For 13 crystals of space group P3m1 that contain sulfur, the volumes per atom listed here were calculated with PBE+D3(BJ), using VASP. Mean atomic masses are taken from the formula rather than from the calculations.

```
crystal      volume per atom (Å³)  mean atomic mass (u)
Zr5Se9S                     24.09                  79.9
ScTaTe2S2                   23.46                  90.9
ZrSn3SeS7                   22.79                  62.6
Pt4Te3Se2S3                 20.70                 118.1
VSbS4                       19.88                  50.2
TaW2SnSe3S5                 19.78                  88.7
ReMoSn2S8                   19.58                  64.7
W3MoSe5S3                   18.88                  94.9
Ti2MoSnS8                   18.88                  47.2
V4Se7S                      18.54                  65.7
TiPt3Se2S6                  18.50                  82.0
W2Mo2SeS7                   17.63                  71.9
ReW2MoS8                    17.24                  75.5
```

Judging from this table, the mean atomic mass says little about the volume per atom. On average, the volume per atom is 18.44 Å³ for the 5 crystals that contain molybdenum, against 20.97 Å³ for the rest.